### Crystals that contain silver compared by formation energy, density and volume per atom

The table below lists the formation energy, density and volume per atom of 17 crystals that contain silver, calculated with AM05 in SIESTA 5.4.2. Mean atomic masses are listed for reference. They follow from the formulas rather than from the calculations.

| crystal | mean atomic mass (u) | formation energy (eV/atom) | density (g/cm³) | volume per atom (Å³) |
|---|---|---|---|---|
| Ag3TeS3Cl (R3m) | 72.86 | -0.106 | 4.87 | 24.83 |
| Ag5Sn (R32) | 109.68 | -0.030 | 10.35 | 17.60 |
| AgMo (P4/nmm) | 101.91 | 0.420 | 10.41 | 16.26 |
| Na3Ag2Cl5 (C2/m) | 46.20 | -1.308 | 3.53 | 21.71 |
| Ag2PdSnO4 (I-4m2) | 63.11 | -0.560 | 8.21 | 12.77 |
| YAg5 (P6/mmm) | 104.71 | -0.101 | 8.76 | 19.85 |
| AgHgS (Cmcm) | 113.51 | 0.048 | 7.64 | 24.67 |
| In3Ag (P-3m1) | 113.08 | 0.051 | 8.08 | 23.23 |
| Mg2GaAgTe4 (I-42m) | 92.08 | -0.482 | 4.75 | 32.19 |
| Ni2AgRh (P3m1) | 82.04 | 0.234 | 10.51 | 12.96 |
| AlAg (R-3m) | 67.43 | -0.075 | 6.89 | 16.24 |
| SrZrAg2Sn2 (R3m) | 105.33 | -0.297 | 6.92 | 25.28 |
| Li3Ag (Fm-3m) | 32.17 | -0.118 | 3.28 | 16.28 |
| Al2Cu2Ag (R3m) | 57.79 | -0.047 | 6.84 | 14.04 |
| AgPbI3 (Cmcm) | 139.15 | -0.614 | 6.61 | 34.94 |
| Ag6SeC (P-6m2) | 92.28 | 0.676 | 8.97 | 17.09 |
| InAg2Au (P-3m1) | 131.88 | 0.021 | 11.91 | 18.39 |

Of the crystals in the table, Ag6SeC has the highest formation energy, at 0.676 eV/atom, and Na3Ag2Cl5 has the lowest, at -1.308 eV/atom. Crystals with a higher formation energy tend to have a higher density as well, though the trend is not strict. Compare Al2Cu2Ag with Ag2PdSnO4. The former has the higher formation energy, -0.047 eV/atom against -0.560 eV/atom, but its density is lower, 6.84 g/cm³ against 8.21 g/cm³. Li3Ag is also an exception when set beside AgPbI3, because its formation energy of -0.118 eV/atom is higher than the -0.614 eV/atom of AgPbI3 while its density of 3.28 g/cm³ is lower than the 6.61 g/cm³ of AgPbI3.